Maximum shift of a host atom and outward shift of the neighbours of point defects in crystals that contain strontium

For 9 point defects in crystals that contain strontium, we calculated the maximum shift of a host atom and outward shift of the neighbours with r2SCAN, using the unnamed plane-wave code. The results are collected in the table below.

```
crystal    crystal structure                                      defect  max. shift of a host atom (Å)  mean outward shift of neighbours (Å)
SrNi2Ge             P6_3/mmc         Ni-on-Ge antisite, cell of 32 atoms                           0.04                                 -0.02
BaSrTa2O6             P4/mmm   O vacancy (site 3 of 3), cell of 29 atoms                           0.02                                 -0.01
SrZrNi4P4               C2/m   P vacancy (site 1 of 2), cell of 29 atoms                           0.45                                  0.17
Sr3Ir2O7                Ccce                Ir vacancy, cell of 47 atoms                           0.65                                  0.06
SrSc2O4                 Cmcm  O vacancy (next to 4 Sc), cell of 41 atoms                           0.06                                  0.06
Sr2AlMoO6              Fm-3m         Al-on-Mo antisite, cell of 40 atoms                           0.13                                  0.01
Sr2As                 I4/mmm  Sr vacancy (9-fold site), cell of 29 atoms                           0.34                                  0.12
SrCaF4                P4/mmm                Ca vacancy, cell of 47 atoms                           0.23                                  0.22
Sr2ZnMoO6               I4/m                Sr vacancy, cell of 29 atoms                           0.32                                  0.06
```

A larger maximum shift of a host atom is mostly accompanied by a larger outward shift of the neighbours in this set, though not in every case. An example that departs from the trend is the Ir vacancy in Sr3Ir2O7. Its maximum shift of a host atom of 0.65 Å lies above the 0.23 Å of the Ca vacancy in SrCaF4, yet its outward shift of the neighbours is smaller: 0.06 Å against 0.22 Å.